**Point defects in crystals that contain selenium: distance to the site's neighbours, substitution energy, density of states near the Fermi level and change in volume per atom**

Below are distance to the site's neighbours, substitution energy, density of states near the Fermi level and change in volume per atom of 6 point defects in crystals that contain selenium, all computed with optB88-vdW in CP2K 2026.2.

```
crystal,crystal structure,defect,mean distance to neighbours (Å),substitution energy (eV),DOS within 0.4 eV of the Fermi level (states/eV per atom),change in volume (%)
ZrTiSe4,P2/m,"Bi-doped, +2.4% biaxial strain in the (100) plane, cell of 24 atoms",2.892,4.18,0.22,0.294
NbSnSe2S2,P3m1,"Ta-doped, cell of 24 atoms",2.578,-0.09,0.39,-0.013
PdTeSe,P3m1,"S-doped, cell of 27 atoms",2.512,-0.09,0.46,-0.709
HfTaSe4,P-3m1,"S-doped, cell of 24 atoms",2.525,-0.69,0.35,-0.792
TaWTe2Se2,P3m1,"Cl-doped, cell of 24 atoms",2.560,0.34,0.48,-1.345
PtSnSe4,P2/m,"In-doped, cell of 24 atoms",2.784,-0.05,0.28,-2.267
```

Density of states near the Fermi level ranges from 0.22 states/eV per atom for Bi-doped ZrTiSe4 to 0.48 states/eV per atom for Cl-doped TaWTe2Se2. As density of states near the Fermi level rises, distance to the site's neighbours mostly falls. Against this tendency, the density of states near the Fermi level of Ta-doped NbSnSe2S2 exceeds that of S-doped HfTaSe4 (0.39 states/eV per atom against 0.35 states/eV per atom), while its distance to the site's neighbours is larger: 2.578 Å against 2.525 Å.

Each defect is neutral, and its energy refers to exchange of atoms with the pure elements.